This data set lists the maximum shift of a host atom, outward shift of the neighbours and defect formation energy of 8 point defects in crystals that contain oxygen, all calculated with MACE-MPA-0 in MACE 0.3.16.

| crystal | crystal structure | defect | max. shift of a host atom (Å) | mean outward shift of neighbours (Å) | defect formation energy (eV) |
|---|---|---|---|---|---|
| TiSiO4 | P2 | O vacancy (site 6 of 6), cell of 35 atoms | 0.589 | −0.22 | 5.544 |
| LaGaO3 | R-3c | Ga-on-La antisite, cell of 30 atoms | 0.575 | −0.45 | 5.927 |
| Zr2SiGeO8 | P-4m2 | O vacancy (next to 1 Ge and 1 Zr), cell of 23 atoms | 0.498 | −0.33 | 4.400 |
| NaLiNb2O6 | R3 | O vacancy (3-fold site), cell of 39 atoms | 0.304 | 0.18 | 4.421 |
| Sr2AlSbO6 | Fm-3m | Sb vacancy, cell of 39 atoms | 0.250 | 0.10 | 10.576 |
| CdAs2O6 | P-31m | O vacancy, cell of 26 atoms | 0.121 | 0.02 | 3.854 |
| Mg3ZnO4 | Pm | Zn-on-Mg antisite (site 2 of 3), cell of 32 atoms | 0.034 | 0.02 | 2.381 |
| ZrHfO4 | I4_1/a | Zr-on-Hf antisite, cell of 24 atoms | 0.033 | 0.03 | 0.601 |

Among the crystals listed, the highest defect formation energy belongs to the Sb vacancy in Sr2AlSbO6 (10.576 eV) and the lowest defect formation energy to the Zr-on-Hf antisite in ZrHfO4 (0.601 eV). Looking at the maximum shift of a host atom and the defect formation energy side by side, the two tend to increase together: a larger maximum shift of a host atom mostly comes with a higher defect formation energy. An example that runs the other way is the O vacancy in TiSiO4, whose maximum shift of a host atom of 0.589 Å is larger than the 0.250 Å of the Sb vacancy in Sr2AlSbO6, while its defect formation energy, 5.544 eV, is lower than the 10.576 eV found for the Sb vacancy in Sr2AlSbO6.